**Calculated band gap, electron affinity and ionisation energy of films that contain tin**

The table lists 17 films that contain tin. For each, it gives the band gap, electron affinity and ionisation energy. The values were calculated with r2SCAN+rVV10 in VASP 6.6.1. A prior relaxation with PBE supplied the crystal structures.

```
crystal,crystal structure,film,band gap (eV),electron affinity (eV),ionisation energy (eV)
GeSnO4(010),Cmmm,13.3 Å,1.207,6.60,7.811
SnO2(001),rutile,8.1 Å,0.858,5.90,6.755
Sn3S2O4(100),–,"7 Å, S at the surface",0.609,5.81,6.420
SiSnSeO3(100),–,"9 Å, Se at the surface",0.552,4.77,5.327
HfSnO4(110),C2/m,11.3 Å,2.840,4.75,7.591
Tl2CdSnTe4(100),I-42m,13.0 Å,1.095,4.52,5.616
ZnSnAs2(11-20),P3m1,8.4 Å,0.709,4.49,5.194
SiSn(0001),P-6m2,"14.1 Å, H-capped",0.434,4.14,4.576
Sn2H(110),–,"9 Å, H-capped, H at the surface",0.618,4.10,4.714
SnPbSeS(11-20),R3m,6.4 Å,0.534,3.96,4.495
BaAg2SnSe4(010),I222,3.9 Å,2.055,3.86,5.917
GeSnS2(010),Cm,7.9 Å,1.202,3.80,5.000
Ge3Sn(11-20),R3m,"8.5 Å, H-capped",0.897,3.77,4.663
GeSn(110),zinc blende,"6.6 Å, H-capped",1.102,3.72,4.818
SnPb4SeS4(100),I4mm,8.5 Å,1.402,3.39,4.792
Mg2Sn(111),antifluorite,7.9 Å,0.705,2.94,3.647
Ba2SnO4(001),I4/mmm,20.2 Å,2.787,1.11,3.894
```

Of all the crystals, GeSnO4(010) reached the highest ionisation energy: 7.811 eV. Mg2Sn(111) had the lowest ionisation energy: 3.647 eV. A larger electron affinity generally went with a higher ionisation energy. This was a tendency, not a strict rule.

SiSn(0001) went against this. Its electron affinity was larger than that of GeSnS2(010) (4.14 eV against 3.80 eV). Yet its ionisation energy was lower: 4.576 eV against 5.000 eV. The electron affinity was almost equal for SiSnSeO3(100) (4.77 eV) and HfSnO4(110) (4.75 eV). The ionisation energy was not: 5.327 eV and 7.591 eV. Among the crystals that contain oxygen, 6 in all, the ionisation energy averaged 6.300 eV. The remaining crystals averaged 4.857 eV.